## Crystals of space group Pmm2: minimum direct gaps

Below are 12 crystals of space group Pmm2 with their minimum direct gaps. We computed them with LAK, using VASP. The structures were relaxed beforehand with PBE. The column with mean atomic mass needs no calculation. The formula fixes it. Calculations like these cannot tell whether each crystal can be made. Some of them exist only on paper.

```json
[
  {"crystal": "In4As3P", "minimum direct gap (eV)": 0.53, "mean atomic mass (u)": 89},
  {"crystal": "AlIn3N4", "minimum direct gap (eV)": 0.80, "mean atomic mass (u)": 53},
  {"crystal": "Sr2NbSbO6", "minimum direct gap (eV)": 1.64, "mean atomic mass (u)": 49},
  {"crystal": "CsLuTeSe", "minimum direct gap (eV)": 1.69, "mean atomic mass (u)": 129},
  {"crystal": "Ca2CdGeO5", "minimum direct gap (eV)": 2.07, "mean atomic mass (u)": 38},
  {"crystal": "Hf3GeO8", "minimum direct gap (eV)": 2.73, "mean atomic mass (u)": 61},
  {"crystal": "ZrTiPb2O6", "minimum direct gap (eV)": 2.95, "mean atomic mass (u)": 65},
  {"crystal": "KLiTa2O6", "minimum direct gap (eV)": 2.97, "mean atomic mass (u)": 50},
  {"crystal": "LiZr2AlO6", "minimum direct gap (eV)": 2.98, "mean atomic mass (u)": 31},
  {"crystal": "CaTi2PbO6", "minimum direct gap (eV)": 3.53, "mean atomic mass (u)": 44},
  {"crystal": "Hf3SnO8", "minimum direct gap (eV)": 3.59, "mean atomic mass (u)": 65},
  {"crystal": "Hf3SiO8", "minimum direct gap (eV)": 3.65, "mean atomic mass (u)": 58}
]
```

We see no clear link between the minimum direct gap and the mean atomic mass here. Of all crystals here, Hf3SiO8 has the largest minimum direct gap (3.65 eV) and In4As3P the smallest minimum direct gap (0.53 eV).